The defect formation energy, maximum shift of a host atom and outward shift of the neighbours given below were computed for 9 point defects in crystals that contain rubidium at the PET-OMat-S+D3(BJ) level, with UPET used for all runs.

```
crystal        crystal structure                                                            defect  defect formation energy (eV)  max. shift of a host atom (Å)  mean outward shift of neighbours (Å)
Cs3Rb3IBr2Cl3               Cmm2  Cl vacancy (next to 2 Br, 4 Cl, 4 Cs and 4 Rb), cell of 35 atoms                         4.394                           0.40                                  0.01
RbNbO3                      P4mm                                      Rb vacancy, cell of 29 atoms                         4.103                           0.11                                  0.06
RbBe2BO3F2                   R32                                       B vacancy, cell of 35 atoms                        11.309                           0.10                                  0.10
Cs3RbI2Br2                  R-3m                                      Br vacancy, cell of 31 atoms                         4.064                           0.15                                  0.11
Rb2S                        Pnma                        Rb vacancy (3-fold site), cell of 23 atoms                         0.317                           0.33                                  0.19
Rb2Hf2O5                  P4/mmm                                      Hf vacancy, cell of 35 atoms                        14.006                           0.40                                  0.26
Rb3K3Au2O2                 P-4m2                         K vacancy (site 1 of 2), cell of 29 atoms                         1.516                           0.76                                  0.31
Rb4MoS4                    P-43m                                       S vacancy, cell of 35 atoms                         3.487                           0.56                                  0.56
RbLuSO                       R3m                                      Lu vacancy, cell of 27 atoms                         8.364                           0.58                                  0.58
```

A larger outward shift of the neighbours mostly goes together with a larger maximum shift of a host atom in this table. Exceptions exist, such as the Br vacancy in Cs3RbI2Br2 compared with the Cl vacancy in Cs3Rb3IBr2Cl3. The outward shift of the neighbours of the Br vacancy in Cs3RbI2Br2 (0.11 Å) is larger than that of the Cl vacancy in Cs3Rb3IBr2Cl3 (0.01 Å), but its maximum shift of a host atom (0.15 Å) is smaller than 0.40 Å. The largest outward shift of the neighbours in the table is found for the Lu vacancy in RbLuSO (0.58 Å), and the smallest outward shift of the neighbours for the Cl vacancy in Cs3Rb3IBr2Cl3 (0.01 Å). When only the 3 crystals that contain sulfur are considered, the mean outward shift of the neighbours is 0.44 Å. The rest average 0.14 Å.

The defect energies refer to neutral defects, with atoms exchanged with the pure elements.